We ran AM05 calculations in SIESTA 5.4.2 on 8 crystals that contain oxygen and collected their volume per atom and minimum direct gap in the table below.

\begin{tabular}{lrr}
\hline
crystal & volume per atom (Å³) & minimum direct gap (eV) \\
\hline
HfSiO4 (F-43m) & 23.133 & 5.4 \\
KClO3 (P2\_1/m) & 17.886 & 5.2 \\
YAlO3 (R-3) & 11.281 & 4.8 \\
ZrHfO4 (I-4m2) & 14.095 & 4.2 \\
BaZrO3 (cubic perovskite) & 14.714 & 3.3 \\
Sr2TiSnO6 (Fm-3m) & 12.779 & 3.2 \\
LiTaO3 (P4/mbm) & 11.342 & 2.7 \\
Mg4ZnHgO6 (P-3m1) & 10.307 & 1.3 \\
\hline
\end{tabular}

The minimum direct gap and the volume per atom mostly rise together here, with a few crystals out of step. Take YAlO3 (minimum direct gap 4.8 eV, volume per atom 11.281 Å³) and BaZrO3 (minimum direct gap 3.3 eV, volume per atom 14.714 Å³). The first has the larger minimum direct gap, but its volume per atom is smaller, which goes against the trend.